Runs with HSE06@PBE in GPAW give the minimum direct gaps of 8 crystals that contain silicon shown below. The crystal structures come from an earlier relaxation with PBE. The formula alone fixes the mean atomic mass, so no calculation enters that column.

| crystal | structure | mean atomic mass (u) | minimum direct gap (eV) |
|---|---|---|---|
| SiGe3 | P6_3mc | 61.49 | 0.63 |
| SiGe | Pmma | 50.36 | 1.17 |
| SiSn6O8 | P6_3mc | 57.89 | 2.61 |
| HfSi2PbO8 | I-4m2 | 47.49 | 2.68 |
| Ge2SiN4 | Imma | 32.77 | 3.48 |
| ZrHf2SiO8 | Cm | 50.36 | 5.62 |
| ZrSi2GeO8 | R3m | 29.00 | 5.68 |
| HfSiO4 | Ima2 | 45.10 | 6.11 |

Across the table, mean atomic masses and minimum direct gaps mostly move in opposite directions. Not every pair follows the rule. The mean atomic mass of ZrHf2SiO8 is higher than that of HfSi2PbO8, 50.36 u against 47.49 u, yet its minimum direct gap, 5.62 eV, is larger than that of HfSi2PbO8, 2.68 eV. The 5 crystals that contain oxygen have a mean minimum direct gap of 4.54 eV, the rest 1.76 eV. Of all entries, SiGe3 shows the smallest minimum direct gap, 0.63 eV, and HfSiO4 the largest minimum direct gap, 6.11 eV.